Calculations with PBEsol in VASP gave the mean nearest-neighbour distance, density of states near the Fermi level, minimum optical phonon frequency and shear modulus shown here. The set covers 8 crystals that contain arsenic.

| crystal | mean nearest-neighbour distance (Å) | DOS within 0.2 eV of the Fermi level (states/eV per atom) | min. optical phonon at Γ (cm⁻¹) | shear modulus (GPa) |
|---|---|---|---|---|
| Al2InAsN2 (I-4m2) | 2.0758 | 0.2 | 113 | 48.4 |
| GaBSbAs (Pmm2) | 2.2794 | 0.1 | 63 | 50.4 |
| Sc2AsO (R-3m) | 2.4047 | 0.4 | 178 | 67.3 |
| Nb2SiAs (P6_3/mmc) | 2.5346 | 0.4 | 116 | 84.7 |
| Ta2AsP (P-6m2) | 2.5401 | 0.2 | 154 | 124.9 |
| Sr2NiCuAs2 (P-6m2) | 2.6520 | 0.5 | 77 | 41.1 |
| Cs2AgAsCl6 (P4/mmm) | 2.7096 | 0.1 | −80 | 15.0 |
| BaAgAs (P-6m2) | 2.8951 | 0.1 | 78 | 30.9 |

A higher shear modulus usually goes with a higher minimum optical phonon frequency in this table. GaBSbAs goes against this. Its shear modulus is higher than that of BaAgAs (50.4 GPa against 30.9 GPa). Yet its minimum optical phonon frequency is lower (63 cm⁻¹ against 78 cm⁻¹). Top of the range in shear modulus: Ta2AsP, 124.9 GPa. Bottom: Cs2AgAsCl6, 15.0 GPa.

Negative entries in the table are imaginary frequencies. Such a mode shows that the structure is not stable as given. These results say nothing about whether each crystal can be made. Some of the crystals are only known on paper.